Listed below are 11 crystals of four elements together with their net spin moment per atom, formation energy, mean nearest-neighbour distance and density, as calculated with PBEsol using the unnamed plane-wave code. Calculations of this kind do not show whether all of these crystals can be made, and some of them exist only on paper.

| crystal | structure | net moment per atom (μB) | formation energy (eV/atom) | mean nearest-neighbour distance (Å) | density (g/cm³) |
|---|---|---|---|---|---|
| CaMnAsBr | Pmm2 | 1.22 | -0.6420 | 2.680 | 4.4 |
| FeCu3Se2S2 | P-42m | 0.38 | -0.2513 | 2.281 | 5.1 |
| TiNb2VSe8 | Cm | 0.11 | -0.6378 | 2.435 | 5.2 |
| GaFe2AgTe4 | P1 | 0.82 | 0.1058 | 2.575 | 6.0 |
| HfTi2NbO8 | Cmmm | 0.06 | -3.0648 | 1.991 | 6.1 |
| Ru2Ge3SnO9 | P4/mmm | 0.24 | -0.7809 | 2.089 | 6.3 |
| SrHfTi2O6 | Imm2 | 0.20 | -3.0676 | 2.023 | 6.6 |
| Sr3Cu2PbO6 | C2 | 0.00 | -1.8436 | 2.122 | 6.7 |
| LaCeCu2Sn2 | P-3m1 | 0.14 | -0.5203 | 2.820 | 7.7 |
| FeCoRuGe | R-3m | 1.16 | -0.1392 | 2.472 | 9.8 |
| MnFeNiPt | P4mm | 1.83 | -0.0687 | 2.527 | 12.0 |

Knowing the density of a crystal in this table gives no clear indication of its formation energy. GaFe2AgTe4 and HfTi2NbO8 have nearly the same density, 6.0 g/cm³ and 6.1 g/cm³, but clearly different values of formation energy, 0.1058 eV/atom and -3.0648 eV/atom.